Below are 7 crystals of space group I-4m2 that contain nitrogen. Their band gap, density of states near the Fermi level and mean nearest-neighbour distance were calculated with PBEsol. The program was SIESTA. The mean atomic mass is not a result of the calculations. It follows from the formula.

```
crystal,band gap (eV),mean atomic mass (u),DOS within 0.2 eV of the Fermi level (states/eV per atom),mean nearest-neighbour distance (Å)
B3SbN2,0.000,30.37,0.204,1.76
Al3AsN2,0.000,30.65,0.135,2.03
MgCuNCl,0.000,34.33,0.634,2.11
Ti4CN,0.000,36.25,0.517,2.06
ScGaIn2N4,0.000,50.04,0.013,2.18
In3AsN2,0.000,74.57,0.170,2.28
In5As2N3,0.000,76.60,0.146,2.31
```

The largest mean nearest-neighbour distance in the table belongs to In5As2N3, at 2.31 Å. The smallest belongs to B3SbN2, at 1.76 Å. As a rule, a higher mean atomic mass goes with a larger mean nearest-neighbour distance in this table. Not every pair follows the trend. For Ti4CN, the mean atomic mass is 36.25 u and the mean nearest-neighbour distance is 2.06 Å. For MgCuNCl, they are 34.33 u and 2.11 Å. So Ti4CN has the higher mean atomic mass but the smaller mean nearest-neighbour distance.